# Calculated effective hole mass, longitudinal speed of sound and mean nearest-neighbour distance of crystals that contain hafnium

The table lists the effective hole mass, longitudinal speed of sound and mean nearest-neighbour distance of 12 crystals that contain hafnium, calculated with PBE in GPAW 26.7.0.

| crystal | structure | hole mass (mₑ) | longitudinal speed of sound (km/s) | mean nearest-neighbour distance (Å) |
|---|---|---|---|---|
| HfSiO4 | Cmmm | 1.7 | 7.718 | 1.869 |
| BaSrHfTiO6 | F-43m | 1.2 | 6.655 | 2.180 |
| Hf2GeSnO8 | Immm | 1.7 | 6.524 | 1.996 |
| HfO2 | rutile | 2.1 | 6.204 | 2.106 |
| BaSrHf2O6 | Fm-3m | 1.3 | 6.187 | 2.266 |
| HfO2 | fluorite | 0.7 | 6.181 | 2.206 |
| HfO2 | Pca2_1 | 1.9 | 5.895 | 2.082 |
| HfSnO3 | cubic perovskite | 0.4 | 5.867 | 2.249 |
| HfO2 | P2_1/c | 2.4 | 5.817 | 2.094 |
| HfNiGe | half-Heusler | 0.5 | 5.007 | 2.541 |
| HfPtSi | half-Heusler | 0.4 | 4.600 | 2.645 |
| HfTl2As2S6 | P-3 | 0.6 | 2.937 | 2.487 |

Values of longitudinal speed of sound range from 2.937 km/s for HfTl2As2S6 to 7.718 km/s for HfSiO4. A higher longitudinal speed of sound mostly goes with a smaller mean nearest-neighbour distance, though not in every case.

The trend does not hold for BaSrHf2O6 and HfO2 (P2_1/c), among others: BaSrHf2O6 has the higher longitudinal speed of sound of the two (6.187 km/s against 5.817 km/s) but a larger mean nearest-neighbour distance (2.266 Å against 2.094 Å). For the 9 crystals that contain oxygen, the mean longitudinal speed of sound comes to 6.339 km/s. The other crystals average 4.181 km/s.